### Films with (11-20) faces: work function and density of states near the Fermi level

The table lists work function and density of states near the Fermi level for 14 films with (11-20) faces. All values were calculated at the RPBE level with VASP. Crystal structures were relaxed with PBEsol before these calculations.

\begin{tabular}{lrrrr}
\hline
crystal & crystal structure & film & work function (eV) & DOS within 0.2 eV of the Fermi level (states/eV per atom) \\
\hline
TaSiC2(11-20) & R3m & 9.6 Å & 3.83 & 0.24 \\
GaInTe2(11-20) & R-3m & 6.3 Å & 4.16 & 0.27 \\
TiWC2(11-20) & R-3m & 9.1 Å & 4.05 & 0.37 \\
CdSnAs2(11-20) & R-3m & 7.9 Å & 4.49 & 0.45 \\
Ta2AsP(11-20) & – & 10 Å, As at the surface & 4.06 & 0.54 \\
TaNbC2(11-20) & P-6m2 & 9.1 Å & 3.75 & 0.56 \\
ZnCoAsBr(11-20) & R3m & 3.5 Å & 4.45 & 0.60 \\
NbCu(11-20) & NiAs type & 8.0 Å & 4.45 & 0.74 \\
LiIr(11-20) & WC type & 7.9 Å & 3.39 & 0.79 \\
MoP(11-20) & WC type & 9.6 Å & 4.43 & 0.88 \\
CoCu(11-20) & WC type & 7.4 Å & 4.23 & 1.01 \\
ScHfSi(11-20) & P6\_3/mmc & 9.3 Å & 3.05 & 1.15 \\
Zr3Hf(11-20) & P-6m2 & 4.8 Å & 3.13 & 1.57 \\
RhRu(11-20) & WC type & 4.0 Å & 4.38 & 2.24 \\
\hline
\end{tabular}

In this table, density of states near the Fermi level does not follow work function in any clear way. Similar work function does not imply similar density of states near the Fermi level: MoP(11-20) has 4.43 eV and 0.88 states/eV per atom, RhRu(11-20) has 4.38 eV and 2.24 states/eV per atom. Crystals that contain arsenic (3 entries) have a mean work function of 4.33 eV, the others one of 3.90 eV.